Using VASP 6.6.1 with PBEsol, the density of states near the Fermi level and net spin moment per atom were calculated for 8 crystals that contain oxygen, and the table below gives the values. As for the mean atomic mass, it follows from the formula rather than from the calculations.

```json
[
  {"crystal": "Ni2PbO3", "structure": "Cmmm", "DOS within 0.2 eV of the Fermi level (states/eV per atom)": 0.642, "mean atomic mass (u)": 62.1, "net moment per atom (μB)": 0.10},
  {"crystal": "Co3Sn2SeO", "structure": "R3m", "DOS within 0.2 eV of the Fermi level (states/eV per atom)": 0.455, "mean atomic mass (u)": 72.7, "net moment per atom (μB)": 0.14},
  {"crystal": "Ba2LaIrO6", "structure": "R-3", "DOS within 0.2 eV of the Fermi level (states/eV per atom)": 0.383, "mean atomic mass (u)": 70.2, "net moment per atom (μB)": 0.20},
  {"crystal": "Ba2CoAg2Se2O2", "structure": "I4/mmm", "DOS within 0.2 eV of the Fermi level (states/eV per atom)": 0.438, "mean atomic mass (u)": 82.1, "net moment per atom (μB)": 0.26},
  {"crystal": "TiFeBi2O6", "structure": "R-3", "DOS within 0.2 eV of the Fermi level (states/eV per atom)": 0.382, "mean atomic mass (u)": 61.8, "net moment per atom (μB)": 0.40},
  {"crystal": "GaFe2BiO6", "structure": "R3", "DOS within 0.2 eV of the Fermi level (states/eV per atom)": 0.498, "mean atomic mass (u)": 48.6, "net moment per atom (μB)": 0.60},
  {"crystal": "Mg2MnFeO6", "structure": "P4/mmm", "DOS within 0.2 eV of the Fermi level (states/eV per atom)": 0.337, "mean atomic mass (u)": 25.5, "net moment per atom (μB)": 0.61},
  {"crystal": "CaFeSO", "structure": "P6_3mc", "DOS within 0.2 eV of the Fermi level (states/eV per atom)": 0.615, "mean atomic mass (u)": 36.0, "net moment per atom (μB)": 0.99}
]
```

Where the net spin moment per atom is larger, the mean atomic mass is mostly lower. An exception to the tendency is found in Ba2CoAg2Se2O2 and Ni2PbO3, where the net spin moment per atom is larger for Ba2CoAg2Se2O2 (0.26 μB versus 0.10 μB) while the mean atomic mass of Ba2CoAg2Se2O2 is higher (82.1 u versus 62.1 u). For GaFe2BiO6, the net spin moment per atom is 0.60 μB and the mean atomic mass is 48.6 u. For Mg2MnFeO6, the net spin moment per atom is nearly the same at 0.61 μB, while the mean atomic mass is clearly different at 25.5 u.